Here we have 8 crystals of space group P3m1, and for each one the table lists the formation energy, minimum optical phonon frequency, maximum zone-centre phonon frequency without LO shift and volume per atom, all calculated with MACE-MPA-0 in MACE.

| crystal | formation energy (eV/atom) | min. optical phonon at Γ (cm⁻¹) | max. phonon at Γ, no LO shift (cm⁻¹) | volume per atom (Å³) |
|---|---|---|---|---|
| KYMgH6 | -0.31 | -700 | 1313 | 10.9 |
| CoIrMo2 | 0.10 | 42 | 192 | 14.0 |
| GeSiC2 | 0.08 | 193 | 762 | 11.5 |
| WMoGeC | 0.06 | 86 | 457 | 12.8 |
| Ti2V3MoN6 | -1.13 | -50 | 548 | 9.3 |
| AlCuAg | -0.03 | 77 | 257 | 15.2 |
| HfNb5CN5 | -1.03 | -40 | 523 | 11.2 |
| AlB2Sb2P | 0.22 | 11 | 589 | 18.6 |

- Nothing in the table has a volume per atom above that of AlB2Sb2P, 18.6 Å³, or below that of Ti2V3MoN6, 9.3 Å³.
- On the whole, formation energy and volume per atom go up together, in the sense that crystals whose formation energy is higher mostly have a larger volume per atom.
- Not every pair fits. With 0.08 eV/atom, GeSiC2 has a higher formation energy than AlCuAg (-0.03 eV/atom), and still its volume per atom of 11.5 Å³ is smaller than that of AlCuAg, 15.2 Å³.

So look at the table of phonon frequencies here. Whenever you see a negative number, read it as an imaginary frequency. That tells us the structure isn't stable in this form.